For 13 point defects in crystals that contain silicon, we worked out the substitution energy and density of states near the Fermi level. The method was PBEsol, and the program was Quantum ESPRESSO. The table shows the values.

| crystal | crystal structure | defect | substitution energy (eV) | DOS within 0.4 eV of the Fermi level (states/eV per atom) |
|---|---|---|---|---|
| Si3GeC2 | Pmm2 | In-doped, cell of 24 atoms | 0.20 | 0.12 |
| Si3Ge2C | P3m1 | As-doped, cell of 24 atoms | -0.10 | 0.16 |
| CoNi3Si8 | Pmmm | Pt-doped, cell of 24 atoms | 0.04 | 0.19 |
| Si3GeSnC3 | P3m1 | In-doped, cell of 32 atoms | 0.12 | 0.21 |
| NiSi | Pmmn | Ge-doped, cell of 32 atoms | 0.67 | 0.29 |
| NbPt4MoSi6 | Pm | Co-doped, cell of 24 atoms | 1.01 | 0.29 |
| NaAlSi | P4/nmm | Fe-doped, +0.75% biaxial strain in the (001) plane, cell of 24 atoms | 0.60 | 0.30 |
| HfPtSi2 | Pmn2_1 | As-doped, cell of 32 atoms | 0.90 | 0.35 |
| MoSiC2 | P3m1 | Nb-doped, cell of 32 atoms | -0.56 | 0.38 |
| ZrCuSi2 | P4/nmm | Al-doped, cell of 32 atoms | 0.60 | 0.42 |
| CaSi | Cmcm | Sc-doped, cell of 32 atoms | -0.03 | 0.46 |
| TiSi | Cmmm | V-doped, +1.2% biaxial strain in the (100) plane, cell of 32 atoms | 0.57 | 0.61 |
| Ti5Si3 | P6_3/mcm | Hf-doped, cell of 48 atoms | 0.71 | 0.70 |

The density of states near the Fermi level is highest for Hf-doped Ti5Si3, at 0.70 states/eV per atom. It is lowest for In-doped Si3GeC2, at 0.12 states/eV per atom. Looking at the substitution energy and the density of states near the Fermi level together, we find no clear relation between them. The mean density of states near the Fermi level is 0.16 states/eV per atom for the 3 crystals that contain germanium. It is 0.40 states/eV per atom for the other crystals. The defect energies are for neutral defects. Atoms are exchanged with the pure elements.